Surface energy relative to the bulk and H2 and band gap of films that contain silicon

13 films that contain silicon were calculated with PBE in VASP 6.6.1. The table gives their surface energy relative to the bulk and H2 and band gap.

<table>
<tr><th>crystal</th><th>crystal structure</th><th>film</th><th>surface energy against bulk and H2 (J/m²)</th><th>band gap (eV)</th></tr>
<tr><td>SiGe3Sn2(11-20)</td><td>P3m1</td><td>4.2 Å, H-capped</td><td>0.27</td><td>1.63</td></tr>
<tr><td>Si3Ge2Sn(100)</td><td>Imm2</td><td>8.1 Å, H-capped</td><td>0.20</td><td>0.89</td></tr>
<tr><td>SiC(10-10)</td><td>wurtzite</td><td>13.4 Å, H-capped</td><td>-0.05</td><td>2.64</td></tr>
<tr><td>Si2Sn(100)</td><td>I-4m2</td><td>8.3 Å, H-capped</td><td>0.19</td><td>0.82</td></tr>
<tr><td>SiGe5(11-20)</td><td>P3m1</td><td>4.0 Å, H-capped</td><td>0.26</td><td>1.87</td></tr>
<tr><td>Si2GeSn3(010)</td><td>Imm2</td><td>6.5 Å, H-capped</td><td>0.32</td><td>0.36</td></tr>
<tr><td>Si2Ge(001)</td><td>C2/m</td><td>13.5 Å, H-capped</td><td>0.34</td><td>0.73</td></tr>
<tr><td>SiGe3(11-20)</td><td>P3m1</td><td>10.0 Å, H-capped</td><td>0.27</td><td>1.12</td></tr>
<tr><td>SiSn(001)</td><td>Pmma</td><td>12.2 Å, H-capped</td><td>0.87</td><td>0.00</td></tr>
<tr><td>SiGe2Sn(001)</td><td>C2/m</td><td>14.2 Å, H-capped</td><td>0.48</td><td>0.42</td></tr>
<tr><td>SiGe(100)</td><td>Pmma</td><td>5.9 Å, H-capped</td><td>0.21</td><td>1.57</td></tr>
<tr><td>Si2Ge3Sn(010)</td><td>Imm2</td><td>6.1 Å, H-capped</td><td>0.22</td><td>0.86</td></tr>
<tr><td>Si3Ge(010)</td><td>P2_1/m</td><td>3.9 Å, H-capped</td><td>0.17</td><td>2.82</td></tr>
</table>

The surface energy relative to the bulk and H2 is highest for SiSn(001) at 0.87 J/m² and lowest for SiC(10-10) at -0.05 J/m². A higher surface energy relative to the bulk and H2 tends to go with a smaller band gap in this set. Compare SiGe3Sn2(11-20) with Si2Sn(100): surface energy relative to the bulk and H2 0.27 J/m² and 0.19 J/m², band gap 1.63 eV and 0.82 eV. Here the higher surface energy relative to the bulk and H2 comes with the larger band gap.